Crystals that contain antimony and their calculated density and mean nearest-neighbour distance

The following table gives density and mean nearest-neighbour distance for 7 crystals that contain antimony. The values were obtained from PBE calculations performed with SIESTA 5.4.2. Mean atomic mass is included as a quantity fixed by the formula, independent of the calculations.

```
crystal              density (g/cm³)  mean nearest-neighbour distance (Å)  mean atomic mass (u)
Bi3SbTe5Se (Cm)                  7.1                                3.048                146.57
Ag2AuSb (P3m1)                  11.0                                2.939                133.62
RbLuMg4Sb4 (P2/m)                4.7                                2.938                 84.47
CdSbS2Br (C2/m)                  5.0                                2.629                 75.64
Ga6BSb7 (R3m)                    5.3                                2.615                 91.53
Ga4In4Sb3As3P2 (C2)              5.1                                2.582                 86.89
Al2In3Sb3N2 (Imm2)               5.4                                2.451                 79.17
```

In terms of density, Ag2AuSb (11.0 g/cm³) and RbLuMg4Sb4 (4.7 g/cm³) mark the two ends of the range. The table shows a tendency for density and mean atomic mass to increase together: where the density is higher, the mean atomic mass is mostly higher.

Al2In3Sb3N2 and Ga4In4Sb3As3P2 run against this tendency. The density of Al2In3Sb3N2 is higher (5.4 g/cm³ against 5.1 g/cm³), yet its mean atomic mass is lower (79.17 u against 86.89 u). Although the atoms of Ga4In4Sb3As3P2 are heavier, it is the less dense of the two. This follows entirely from the volume per atom, which is 28.47 Å³ for Ga4In4Sb3As3P2 against 24.18 Å³ for Al2In3Sb3N2.